Calculated quantities: density and volume per atom. Set: 14 crystals of space group Fm-3m that contain tin. Method: PET-MAD-S 1.6. Program: UPET. Unlike the other quantities, the mean atomic mass requires no calculation of the crystal. It is fixed by the formula.

| crystal | density (g/cm³) | mean atomic mass (u) | volume per atom (Å³) |
|---|---|---|---|
| ScTaSn2O6 | 6.980 | 55.9 | 13.31 |
| Cu3Sn | 9.102 | 77.3 | 14.11 |
| Rb2SnI6 | 4.471 | 116.8 | 43.37 |
| K2SnI6 | 4.151 | 106.5 | 42.59 |
| ZrSnPb2O6 | 8.582 | 72.0 | 13.94 |
| Ni3Sn | 9.693 | 73.7 | 12.63 |
| Cs2SnF6 | 4.321 | 55.4 | 21.29 |
| Cs2SnI6 | 4.706 | 127.3 | 44.93 |
| InSn3 | 7.362 | 117.7 | 26.56 |
| K2SnCl6 | 2.719 | 45.5 | 27.79 |
| Sr6SnPbO2 | 5.337 | 88.4 | 27.49 |
| Cs2SnCl6 | 3.457 | 66.4 | 31.87 |
| SrCaSn2O6 | 5.804 | 46.1 | 13.19 |
| Cs2SnBr6 | 4.375 | 96.0 | 36.43 |

Density ranges from 2.719 g/cm³ for K2SnCl6 to 9.693 g/cm³ for Ni3Sn. Density and volume per atom tend to move in opposite directions in this table. The tendency does not hold for Cs2SnI6 compared with K2SnCl6. Although the density of Cs2SnI6 is higher (4.706 g/cm³ against 2.719 g/cm³), its volume per atom, 44.93 Å³, is larger than the 27.79 Å³ of K2SnCl6. The mean atomic mass is 127.3 u for Cs2SnI6 and 45.5 u for K2SnCl6. This difference accounts for the higher density of Cs2SnI6, despite its larger volume per atom, because density equals mean atomic mass over volume per atom. The density is almost equal for Cs2SnF6 (4.321 g/cm³) and Cs2SnBr6 (4.375 g/cm³). The volume per atom, however, differs clearly: 21.29 Å³ against 36.43 Å³. For the subset of 4 crystals that contain caesium, the average density is 4.215 g/cm³. The complementary subset averages 6.420 g/cm³. Along Cs2SnF6 4.321 g/cm³, Cs2SnCl6 3.457 g/cm³, Cs2SnBr6 4.375 g/cm³, Cs2SnI6 4.706 g/cm³, where only one element changes within one group, the density rises at some steps and falls at others.